### Point defects in crystals that contain indium and their calculated maximum atomic spin moment and maximum gap near the Fermi level

The table lists the maximum atomic spin moment and maximum gap near the Fermi level of 12 point defects in crystals that contain indium, all calculated with PBE in VASP 6.6.1.

| crystal | crystal structure | defect | max. spin moment of an atom (μB) | max. gap near the Fermi level (eV) |
|---|---|---|---|---|
| ScInO3 | R32 | In vacancy, cell of 39 atoms | 0.43 | 2.579 |
| Al5InN6 | Cm | C-doped, cell of 36 atoms | 0.28 | 2.053 |
| AlInO3 | R32 | 12.5% Cd | 0.11 | 2.043 |
| Al3InN4 | Pm-3m | Ti-doped, cell of 32 atoms | 0.71 | 1.921 |
| Al2InN3 | Cmc2_1 | 16.7% C | 0.28 | 1.495 |
| InOF | Fddd | Zn-doped, cell of 24 atoms | 0.14 | 1.295 |
| MgIn4CdS8 | F-43m | 12.5% Zn | 0.09 | 1.291 |
| InAgO2 | R-3m | Ag vacancy, cell of 27 atoms | 0.09 | 0.605 |
| Sc3InN4 | Pmm2 | Mn-doped, +2% biaxial strain in the (001) plane, cell of 32 atoms | 3.46 | 0.583 |
| AlGaIn2N4 | Pm | Ga vacancy, cell of 31 atoms | 0.44 | 0.511 |
| AlIn2N3 | P3m1 | C-doped, cell of 36 atoms | 0.22 | 0.270 |
| AlInCu2O4 | C2/m | 12.5% Pd | 0.40 | 0.208 |

In this table, maximum atomic spin moment and maximum gap near the Fermi level show no clear relation. The largest maximum gap near the Fermi level belongs to the In vacancy in ScInO3, at 2.579 eV, and the smallest maximum gap near the Fermi level to AlInCu2O4 with 12.5% Pd, at 0.208 eV.